### Calculated surface energy and mean nearest-neighbour distance for films that contain titanium

This file covers 12 films that contain titanium. Their surface energy and mean nearest-neighbour distance are results of calculations with SevenNet-l3i5 in SevenNet, not measured values.

| crystal | crystal structure | film | surface energy (J/m²) | mean nearest-neighbour distance (Å) |
|---|---|---|---|---|
| TiSiC2(11-20) | P3m1 | 4.9 Å | 1.756 | 1.867 |
| SrTiO3(100) | I4/mcm | 8.2 Å | 0.977 | 2.014 |
| HfTiSi2(010) | Pmc2_1 | 15.3 Å | 2.121 | 2.524 |
| TiAl4Cu(010) | Amm2 | 5.9 Å | 1.275 | 2.662 |
| TiNiO3(0001) | R-3 | 4.5 Å | 1.540 | 1.834 |
| TiSiN2(11-20) | R-3m | 5.6 Å | 2.002 | 1.883 |
| Ti2N(001) | I4_1/amd | 8.8 Å | 1.606 | 2.054 |
| TiVO4(010) | Cmmm | 13.2 Å | 0.399 | 1.876 |
| Ti2O3(100) | Pnma | 11.7 Å | 1.201 | 2.003 |
| Ti2NbWO8(001) | Immm | 3.4 Å | 0.972 | 1.977 |
| TiPtSi2(100) | Pmn2_1 | 4.0 Å | 1.156 | 2.492 |
| HfTiSi2Ge2(100) | C2 | 6.6 Å | 1.350 | 2.620 |

Within the table, the surface energy is highest for HfTiSi2(010), at 2.121 J/m², and lowest for TiVO4(010), at 0.399 J/m². No systematic connection between the mean nearest-neighbour distance and the surface energy is apparent in these data. The mean surface energy is 1.018 J/m² for the 5 crystals that contain oxygen and 1.609 J/m² for the rest of the table. Although their mean nearest-neighbour distance is almost equal, 2.524 Å for HfTiSi2(010) and 2.492 Å for TiPtSi2(100), the surface energy differs markedly: 2.121 J/m² against 1.156 J/m².